For 13 crystals that contain tellurium, the minimum direct gap, volume per atom and density given here were calculated with PBE, using GPAW.

| crystal | minimum direct gap (eV) | volume per atom (Å³) | density (g/cm³) |
|---|---|---|---|
| Ge2As2Te4S (Cm) | 0.178 | 28.72 | 5.38 |
| Sn2PbTe2Se (P3m1) | 0.183 | 31.79 | 6.78 |
| ZnCd3Te2Se2 (P3m1) | 0.254 | 31.05 | 5.45 |
| HfGeTe4 (Cmc2_1) | 0.527 | 31.48 | 6.69 |
| Pb5TeS4 (C2/m) | 0.545 | 28.53 | 7.52 |
| Sc2Ge3Te3Se3 (C2/m) | 0.578 | 26.10 | 5.36 |
| TlAgTe (Pnma) | 0.667 | 28.85 | 8.44 |
| ZnCdTe2 (I-42d) | 0.821 | 32.40 | 5.55 |
| Cs4PbTeC (R3m) | 1.081 | 58.51 | 3.56 |
| CaMgTe4 (P2_1/c) | 1.531 | 32.95 | 4.83 |
| Ba4TeSe3 (Pm-3m) | 1.844 | 39.11 | 4.85 |
| CaTe (P6_3/mmc) | 2.426 | 40.28 | 3.46 |
| Rb2TeCl6 (Fm-3m) | 2.823 | 32.36 | 2.92 |

Crystals with a higher density tend, on the whole, to have a smaller minimum direct gap. An exception is TlAgTe compared with Ge2As2Te4S: its density is higher, 8.44 g/cm³ against 5.38 g/cm³, yet its minimum direct gap, 0.667 eV, is larger than the 0.178 eV of Ge2As2Te4S. With 8.44 g/cm³, TlAgTe shows the highest density of the set, while Rb2TeCl6, with 2.92 g/cm³, shows the lowest.